Calculated values (SevenNet-0, SevenNet 0.13.0) of the shear modulus and longitudinal speed of sound for 9 crystals that contain aluminium follow.

\begin{tabular}{lrr}
\hline
crystal & shear modulus (GPa) & longitudinal speed of sound (km/s) \\
\hline
AlGa5Sb5P (Cm) & 17.7 & 3.723 \\
Al3GaIn6P10 (C2) & 29.2 & 5.113 \\
AlGa3In2P6 (P3m1) & 28.7 & 5.165 \\
LaLu2AlO6 (R3) & 60.3 & 5.505 \\
TiAl3 (Cu3Au type) & 10.0 & 5.675 \\
AlIn3O6 (R-3) & 59.0 & 6.152 \\
NbAlO4 (Imm2) & 29.2 & 7.346 \\
Y2Sc4Al3InN10 (C2/m) & 99.4 & 8.088 \\
YSc2Al2N5 (C2/m) & 104.4 & 8.732 \\
\hline
\end{tabular}

The tendency is clear but not strict: a higher longitudinal speed of sound usually means a higher shear modulus. An exception: TiAl3, with longitudinal speed of sound 5.675 km/s, has a shear modulus of 10.0 GPa, while Al3GaIn6P10, with longitudinal speed of sound 5.113 km/s, has 29.2 GPa. So TiAl3 has the higher longitudinal speed of sound, but its shear modulus is lower. Of all entries, YSc2Al2N5 has the highest shear modulus, at 104.4 GPa, and TiAl3 the lowest, at 10.0 GPa.